Computed values of band gap, mean nearest-neighbour distance and surface energy for films with (11-20) faces that contain phosphorus

My calculations with PBEsol in the unnamed plane-wave code gave the band gap, mean nearest-neighbour distance and surface energy of the 8 films with (11-20) faces that contain phosphorus shown in the table.

| crystal | crystal structure | film | band gap (eV) | mean nearest-neighbour distance (Å) | surface energy (J/m²) |
|---|---|---|---|---|---|
| K4ZnP2(11-20) | R-3m | 8.4 Å | 0.366 | 2.7425 | 0.34 |
| Sc2BiP(11-20) | P6_3/mmc | 7.6 Å | 0.000 | 2.6305 | 1.24 |
| ScP(11-20) | P6_3/mmc | 9.2 Å | 0.000 | 2.5560 | 1.61 |
| In2TlP3(11-20) | P3m1 | 8.4 Å | 0.953 | 2.5336 | 0.60 |
| AlInSbP(11-20) | R3m | 8.4 Å | 0.874 | 2.4989 | 0.39 |
| EuZn2P2(11-20) | P-3m1 | 4.0 Å | 0.264 | 2.4489 | 0.87 |
| TiWPC(11-20) | R3m | 9.4 Å | 0.000 | 2.1677 | 2.41 |
| Ga2PN(11-20) | P3m1 | 3.5 Å | 2.280 | 1.9430 | 0.39 |

When I compared the band gap with the surface energy, a larger band gap was most of the time linked to a lower surface energy. For In2TlP3(11-20) and K4ZnP2(11-20), the relation is reversed. The band gap of In2TlP3(11-20) is larger (0.953 eV against 0.366 eV), but its surface energy is higher (0.60 J/m² against 0.34 J/m²).